# Crystals that contain fluorine, computed minimum direct gap, density and volume per atom

For 12 crystals that contain fluorine, the minimum direct gap, density and volume per atom were calculated with LDA using SIESTA 5.4.2. The results are collected in the following table.

| crystal | structure | minimum direct gap (eV) | density (g/cm³) | volume per atom (Å³) |
|---|---|---|---|---|
| K2MgF4 | I4/mmm | 6.9 | 3.05 | 13.9 |
| YTaPb2F12 | C222 | 4.4 | 6.89 | 13.7 |
| CdF2 | fluorite | 3.4 | 6.66 | 12.5 |
| PbF2 | fluorite | 4.3 | 8.24 | 16.5 |
| MgCd2F6 | P-3m1 | 3.8 | 5.77 | 11.6 |
| SrCdF4 | R-3m | 4.5 | 5.50 | 13.9 |
| InF3 | ReO3 type | 4.1 | 4.10 | 17.4 |
| MgF2 | rutile | 6.9 | 3.26 | 10.6 |
| Sr2YTaF12 | C222 | 4.5 | 5.23 | 13.4 |
| SrCdSbF | P4/nmm | 0.8 | 6.55 | 21.6 |
| BaClF | half-Heusler | 6.1 | 4.25 | 25.0 |
| BaClF | P4/nmm | 5.5 | 4.89 | 21.7 |

Taking the 4 crystals that contain cadmium as a group gives a mean minimum direct gap of 3.1 eV, compared with 5.3 eV for the rest of the table. Crystals with a larger minimum direct gap tend to have a lower density. Comparing SrCdF4 with InF3 gives a counterexample. The minimum direct gap is larger for SrCdF4 (4.5 eV against 4.1 eV), while the density is higher (5.50 g/cm³ against 4.10 g/cm³).

Measured volumes are generally slightly larger than those from LDA, and measured densities correspondingly slightly lower.